For 13 crystals of three elements, the densities of states near the Fermi level were computed with rSCAN, using GPAW. The results are given in the table. Before these calculations, the structures were relaxed with a different method, PBE. The mean atomic mass is included for reference. It is fixed by the formula, not computed.

| crystal | DOS within 0.2 eV of the Fermi level (states/eV per atom) | mean atomic mass (u) |
|---|---|---|
| TaNbN2 (P-6m2) | 0.0 | 75.47 |
| TiTa2Si6 (C222) | 0.2 | 64.25 |
| TaSiC2 (P6_3mc) | 0.3 | 58.26 |
| Co3Ni2Ag (P-3m1) | 1.0 | 67.01 |
| ZrNiGe2 (Pmn2_1) | 0.4 | 73.79 |
| La2AlCu (P4/mmm) | 0.8 | 92.09 |
| FeCoB2 (Amm2) | 0.6 | 34.10 |
| Li2ZnSi3 (P3m1) | 0.2 | 27.25 |
| NbW2Si6 (C2/m) | 0.3 | 69.90 |
| TaGe3Sn4 (P3m1) | 0.6 | 109.21 |
| Pt3IrSi4 (Pm) | 0.2 | 111.22 |
| Mg2PbP2 (P-4m2) | 0.3 | 63.55 |
| CoNiCu2 (P3m1) | 0.7 | 61.18 |

The density of states near the Fermi level ranges from 0.0 states/eV per atom for TaNbN2 to 1.0 states/eV per atom for Co3Ni2Ag. In this table there is no clear relation between the mean atomic mass and the density of states near the Fermi level. Averaged over the 3 crystals that contain cobalt, the density of states near the Fermi level is 0.8 states/eV per atom. For the remaining crystals the mean is 0.3 states/eV per atom.